Below are the band gap and shortest interatomic distance of 16 crystals that contain sulfur. All values were calculated with PBEsol using the unnamed code.

| crystal | structure | band gap (eV) | shortest distance (Å) |
|---|---|---|---|
| Ag2S | antifluorite | 0.00 | 2.637 |
| SnS | zinc blende | 0.00 | 2.776 |
| SiS2 | 2H-MoS2 type | 0.00 | 2.341 |
| TaS2 | CdI2 type | 0.00 | 2.445 |
| NbPS | Immm | 0.00 | 2.224 |
| ZrS2 | fluorite | 0.00 | 2.680 |
| RuS2 | CdCl2 type | 0.00 | 2.346 |
| HfS2 | rutile | 0.26 | 2.491 |
| PtS | P4_2/m | 0.27 | 2.304 |
| SnS | GeS type | 0.30 | 2.611 |
| PtS | P4_2/mmc | 0.52 | 2.306 |
| Na2S | P-3m1 | 1.30 | 2.694 |
| KS | P-62m | 1.38 | 2.123 |
| Ga2S3 | Cc | 1.76 | 2.205 |
| Y2S3 | tetradymite | 1.85 | 2.585 |
| Na2S | antifluorite | 2.43 | 2.815 |

Across the table, knowing the band gap of a crystal says little about its shortest interatomic distance. Of all entries, Na2S (antifluorite) has the largest shortest interatomic distance, at 2.815 Å, and KS the smallest, at 2.123 Å.